**Computed volume per atom, density of states near the Fermi level and formation energy for a set of crystals that contain lead**

Calculated values (PBEsol, CP2K 2026.2) of the volume per atom, density of states near the Fermi level and formation energy are tabulated for 10 crystals that contain lead. Mean atomic masses are taken from the formulas, not from the calculations.

| crystal | volume per atom (Å³) | DOS within 0.2 eV of the Fermi level (states/eV per atom) | mean atomic mass (u) | formation energy (eV/atom) |
|---|---|---|---|---|
| Pb9C (I-4) | 31.5 | 0.58 | 187.68 | 0.4605 |
| AgAuPb2 (Heusler) | 23.9 | 0.39 | 179.81 | 0.0993 |
| Pt4SiPb3 (Pm) | 20.7 | 0.38 | 178.75 | -0.1522 |
| ScNbPb4 (I422) | 25.7 | 0.75 | 161.11 | 0.0536 |
| Lu2Pd2Pb (P4/mbm) | 21.0 | 0.54 | 154.00 | -0.8100 |
| SiPb2 (Imm2) | 33.9 | 0.19 | 147.49 | 0.4416 |
| TiPbSe3 (P4mm) | 27.1 | 0.15 | 98.40 | -0.6748 |
| Pd3PbS4 (Pmmm) | 21.2 | 0.43 | 81.84 | -0.3031 |
| NbSnPb2O6 (I4/m) | 14.4 | 0.15 | 72.20 | -1.7064 |
| ZrNbPb2O6 (Fm-3m) | 14.0 | 0.35 | 69.45 | -2.2961 |

As a rule, the volume per atom rises with the formation energy in this table. AgAuPb2 and TiPbSe3 run against this. AgAuPb2 has the higher formation energy (0.0993 eV/atom against -0.6748 eV/atom), but its volume per atom, 23.9 Å³, is smaller than the 27.1 Å³ of TiPbSe3.